Maximum shift of a host atom and defect formation energy computed for barium vacancies in crystals that contain oxygen

Listed below are the maximum shift of a host atom and defect formation energy of 9 barium vacancies in crystals that contain oxygen. All values were calculated with PBE using VASP.

```
crystal     crystal structure                                      defect  max. shift of a host atom (Å)  defect formation energy (eV)
BaSnO3       cubic perovskite                Ba vacancy, cell of 39 atoms                           0.12                         8.539
Ba2ZrSnO6                I4/m                Ba vacancy, cell of 29 atoms                           0.12                         8.604
Ba2CuTeO2              P4/mmm                Ba vacancy, cell of 23 atoms                           0.31                         5.383
Ba3Ti2TaO9             P4/mmm  Ba vacancy (site 1 of 2), cell of 29 atoms                           0.19                         3.708
Ba2MnMoO6               Fm-3m                Ba vacancy, cell of 29 atoms                           0.30                         4.916
Ba2HfTiO6                Amm2                Ba vacancy, cell of 29 atoms                           0.12                         8.367
Ba2TaBiO6                I4/m                Ba vacancy, cell of 29 atoms                           0.57                         6.423
BaZrO3       cubic perovskite                Ba vacancy, cell of 39 atoms                           0.11                         8.072
Ba2ZrNbO6               Fm-3m                Ba vacancy, cell of 29 atoms                           0.10                         2.532
```

The Ba vacancy in Ba2ZrSnO6 has the highest defect formation energy of the table, 8.604 eV, and the Ba vacancy in Ba2ZrNbO6 the lowest, 2.532 eV. No clear relation between the maximum shift of a host atom and the defect formation energy is seen in this table.

All defects are taken as neutral. Their energies are given for atoms exchanged with the pure elements.